**Calculated density, effective electron mass, formation energy and band gap of crystals of space group P2 that contain selenium**

VASP 6.6.1 calculations with PBEsol provided the density, effective electron mass, formation energy and band gap of the 8 crystals of space group P2 that contain selenium in the table.

| crystal | density (g/cm³) | electron mass (mₑ) | formation energy (eV/atom) | band gap (eV) |
|---|---|---|---|---|
| SiGeSnSe6 | 3.622 | 0.082 | -0.0876 | 0.315 |
| Si2GeSnSe8 | 4.088 | 0.427 | -0.2970 | 1.181 |
| Zn2TeSe | 6.192 | 0.059 | -0.3778 | 0.424 |
| Zn6TeSe3S2 | 5.679 | 0.084 | -0.4974 | 0.475 |
| Zn2Cd2TeSe2S | 5.440 | 0.076 | -0.5455 | 0.575 |
| ZnCd5SeS5 | 4.936 | 0.108 | -0.6319 | 0.996 |
| MgZn2CdSe2S2 | 4.425 | 0.142 | -0.8236 | 1.508 |
| La4Cu2AgAuSe8 | 7.177 | 0.387 | -1.3046 | 0.954 |

The band gap and the effective electron mass tend to increase together across the table. Zn2TeSe and SiGeSnSe6 are one exception. Zn2TeSe has the larger band gap of the two, 0.424 eV compared with 0.315 eV, while its effective electron mass, 0.059 mₑ, is smaller than that of SiGeSnSe6, 0.082 mₑ.